# On the volume per atom, formation energy and minimum direct gap of crystals that contain scandium

For 16 crystals that contain scandium I calculated the volume per atom, formation energy and minimum direct gap with r2SCAN, using the unnamed plane-wave code, and the following table sets out the results.

```json
[
  {"crystal": "YScTa2O8", "structure": "C2", "volume per atom (Å³)": 11.62, "formation energy (eV/atom)": -3.49, "minimum direct gap (eV)": 4.49},
  {"crystal": "ScTaO4", "structure": "C2/c", "volume per atom (Å³)": 11.00, "formation energy (eV/atom)": -3.43, "minimum direct gap (eV)": 4.43},
  {"crystal": "Sc2Al2InN5", "structure": "C2/m", "volume per atom (Å³)": 10.45, "formation energy (eV/atom)": -1.31, "minimum direct gap (eV)": 2.43},
  {"crystal": "ScPb2SbO6", "structure": "Fm-3m", "volume per atom (Å³)": 13.32, "formation energy (eV/atom)": -2.05, "minimum direct gap (eV)": 3.25},
  {"crystal": "ScAlSb2O6", "structure": "R3m", "volume per atom (Å³)": 13.03, "formation energy (eV/atom)": -2.39, "minimum direct gap (eV)": 3.77},
  {"crystal": "ScInSe2", "structure": "R3m", "volume per atom (Å³)": 25.57, "formation energy (eV/atom)": -1.36, "minimum direct gap (eV)": 1.21},
  {"crystal": "NaScZn4As4", "structure": "P2/m", "volume per atom (Å³)": 19.50, "formation energy (eV/atom)": -0.61, "minimum direct gap (eV)": 0.36},
  {"crystal": "Sc5InN6", "structure": "P-3m1", "volume per atom (Å³)": 11.59, "formation energy (eV/atom)": -1.80, "minimum direct gap (eV)": 1.65},
  {"crystal": "ScNbO4", "structure": "I4_1/a", "volume per atom (Å³)": 10.93, "formation energy (eV/atom)": -3.34, "minimum direct gap (eV)": 4.09},
  {"crystal": "Sc3InN4", "structure": "C2/m", "volume per atom (Å³)": 11.69, "formation energy (eV/atom)": -1.60, "minimum direct gap (eV)": 1.11},
  {"crystal": "Sc8Al2GaInN12", "structure": "P-1", "volume per atom (Å³)": 10.81, "formation energy (eV/atom)": -1.64, "minimum direct gap (eV)": 1.16},
  {"crystal": "Ba2ScTaO6", "structure": "Fm-3m", "volume per atom (Å³)": 13.97, "formation energy (eV/atom)": -3.50, "minimum direct gap (eV)": 3.63},
  {"crystal": "ScAl2GaO6", "structure": "P-3m1", "volume per atom (Å³)": 9.93, "formation energy (eV/atom)": -3.09, "minimum direct gap (eV)": 4.17},
  {"crystal": "YSc2Ga2N5", "structure": "R3m", "volume per atom (Å³)": 11.19, "formation energy (eV/atom)": -1.26, "minimum direct gap (eV)": 1.82},
  {"crystal": "LuScGa6N8", "structure": "C2/m", "volume per atom (Å³)": 10.31, "formation energy (eV/atom)": -0.59, "minimum direct gap (eV)": 0.42},
  {"crystal": "Sc2GaInO6", "structure": "P-6m2", "volume per atom (Å³)": 11.99, "formation energy (eV/atom)": -2.81, "minimum direct gap (eV)": 3.15}
]
```

Where the formation energy is higher, the minimum direct gap is mostly smaller. Compare Sc2Al2InN5 and Sc8Al2GaInN12. The formation energy is -1.31 eV/atom for Sc2Al2InN5 and -1.64 eV/atom for Sc8Al2GaInN12, the minimum direct gap 2.43 eV and 1.16 eV. Here the crystal with the higher formation energy has the larger minimum direct gap, contrary to the trend. The 8 crystals that contain oxygen have a mean formation energy of -3.01 eV/atom, the others one of -1.27 eV/atom.

These calculations do not tell me whether all of these crystals can be made, and some of them exist only on paper.